**Crystals that contain nitrogen and their calculated band gap and mean nearest-neighbour distance**

I used GPAW 26.7.0 with revPBE to calculate the band gap and mean nearest-neighbour distance of 9 crystals that contain nitrogen, and the table lists the results. The column of mean atomic masses is derived from the formulas alone. With revPBE, calculated band gaps tend to be smaller than the measured values.

```
crystal,band gap (eV),mean atomic mass (u),mean nearest-neighbour distance (Å)
Zr4CN3 (Pm-3m),0.00,52,2.32
GaInN2 (P3m1),0.16,53,2.04
Al2BN3 (I-4m2),3.00,18,1.78
ZrMoN2 (P-6m2),0.00,54,2.21
GaBPN (P3m1),0.36,31,1.80
Al2InN3 (I-4m2),1.58,35,1.97
GaInN2 (Pmn2_1),0.26,53,2.04
AlBPN (P3m1),1.28,21,1.79
Hf4CN3 (Pm-3m),0.00,96,2.30
```

The mean nearest-neighbour distance does not separate Al2BN3 and AlBPN (1.78 Å against 1.79 Å), but the band gap does, at 3.00 eV and 1.28 eV. Crystals with a larger mean nearest-neighbour distance mostly have a smaller band gap. The tendency does not hold for Al2InN3 and GaBPN. The mean nearest-neighbour distance is 1.97 Å for Al2InN3 and 1.80 Å for GaBPN, so it is larger for Al2InN3, whereas the band gap of Al2InN3 (1.58 eV) is larger than that of GaBPN (0.36 eV). Taking the 3 crystals that contain aluminium as a group, I obtain a mean band gap of 1.95 eV, against 0.13 eV for all other entries.